I've put the density, maximum atomic spin moment and mean nearest-neighbour distance of 7 crystals that contain platinum into the table below. The figures come from PBE calculations run in VASP. Just to be clear, the mean atomic masses are not computed results but are simply derived from the formulae. Measured volumes are usually a little smaller than those from PBE, which means its densities run slightly low.

\begin{tabular}{lrrrr}
\hline
crystal & density (g/cm³) & max. spin moment of an atom (μB) & mean atomic mass (u) & mean nearest-neighbour distance (Å) \\
\hline
Mn3Co2Pt5 (P2/m) & 14.6 & 3.633 & 125.8 & 2.67 \\
Fe5CuPt2 (Cmmm) & 11.7 & 2.793 & 91.6 & 2.60 \\
MnPtO4 (Cmmm) & 8.4 & 2.747 & 52.3 & 1.93 \\
FePd2Pt3 (Pmmm) & 15.8 & 3.096 & 142.3 & 2.72 \\
Fe9NiPt2 (P4/mmm) & 10.4 & 2.840 & 79.3 & 2.53 \\
MnFeNi5Pt (Immm) & 10.4 & 3.436 & 74.9 & 2.52 \\
PtMoPb2F12 (C2/m) & 6.2 & 1.670 & 58.3 & 2.04 \\
\hline
\end{tabular}

If you compare two crystals, the one with the higher density usually has the larger maximum atomic spin moment as well. Take Fe5CuPt2 and MnFeNi5Pt, which do not fit: the density of Fe5CuPt2 is higher (11.7 g/cm³, against 10.4 g/cm³ for MnFeNi5Pt), whilst its maximum atomic spin moment is smaller (2.793 μB, against 3.436 μB). The 3 crystals that contain manganese have a mean maximum atomic spin moment of 3.272 μB, compared with 2.600 μB for the rest.